The values in this table come from MACE-MPA-0 calculations in MACE 0.3.16 and cover the density and mean nearest-neighbour distance of 16 crystals of space group Imma. The calculations do not produce the mean atomic mass. It comes directly from the chemical formula.

```json
[
  {"crystal": "ZrTaC2", "density (g/cm³)": 10.216, "mean nearest-neighbour distance (Å)": 2.2687, "mean atomic mass (u)": 74.0},
  {"crystal": "LaGa2", "density (g/cm³)": 6.621, "mean nearest-neighbour distance (Å)": 2.8534, "mean atomic mass (u)": 92.8},
  {"crystal": "ZrWMo", "density (g/cm³)": 11.080, "mean nearest-neighbour distance (Å)": 2.8479, "mean atomic mass (u)": 123.7},
  {"crystal": "KHg2", "density (g/cm³)": 7.069, "mean nearest-neighbour distance (Å)": 3.3100, "mean atomic mass (u)": 146.8},
  {"crystal": "AuPd", "density (g/cm³)": 15.090, "mean nearest-neighbour distance (Å)": 2.8588, "mean atomic mass (u)": 151.7},
  {"crystal": "LaMnCo", "density (g/cm³)": 7.868, "mean nearest-neighbour distance (Å)": 2.6951, "mean atomic mass (u)": 84.3},
  {"crystal": "AlInCdO4", "density (g/cm³)": 6.022, "mean nearest-neighbour distance (Å)": 2.0238, "mean atomic mass (u)": 45.5},
  {"crystal": "PbSnS2", "density (g/cm³)": 6.187, "mean nearest-neighbour distance (Å)": 2.9538, "mean atomic mass (u)": 97.5},
  {"crystal": "TiAlCu", "density (g/cm³)": 5.200, "mean nearest-neighbour distance (Å)": 2.6144, "mean atomic mass (u)": 46.1},
  {"crystal": "GaInCdO4", "density (g/cm³)": 6.521, "mean nearest-neighbour distance (Å)": 2.0837, "mean atomic mass (u)": 51.6},
  {"crystal": "NbVMn", "density (g/cm³)": 7.637, "mean nearest-neighbour distance (Å)": 2.5855, "mean atomic mass (u)": 66.3},
  {"crystal": "YCu2", "density (g/cm³)": 6.565, "mean nearest-neighbour distance (Å)": 2.6463, "mean atomic mass (u)": 72.0},
  {"crystal": "LiVGaS4", "density (g/cm³)": 3.249, "mean nearest-neighbour distance (Å)": 2.3947, "mean atomic mass (u)": 36.5},
  {"crystal": "HfAl", "density (g/cm³)": 9.042, "mean nearest-neighbour distance (Å)": 2.8568, "mean atomic mass (u)": 102.7},
  {"crystal": "MgZnGeO4", "density (g/cm³)": 4.889, "mean nearest-neighbour distance (Å)": 1.9563, "mean atomic mass (u)": 32.3},
  {"crystal": "PbTiO3", "density (g/cm³)": 8.018, "mean nearest-neighbour distance (Å)": 2.1262, "mean atomic mass (u)": 60.6}
]
```

The largest mean nearest-neighbour distance belongs to KHg2 (3.3100 Å), the smallest to MgZnGeO4 (1.9563 Å). The table shows a tendency for the mean nearest-neighbour distance to increase along with the mean atomic mass. Counter to this tendency, the mean nearest-neighbour distance of ZrTaC2 (2.2687 Å) is smaller than that of TiAlCu (2.6144 Å), even though the mean atomic mass of ZrTaC2 is higher (74.0 u vs 46.1 u). A further exception is GaInCdO4. Compared with LiVGaS4, it shows a higher mean atomic mass (51.6 u versus 36.5 u) but a mean nearest-neighbour distance that is smaller (2.0837 Å versus 2.3947 Å).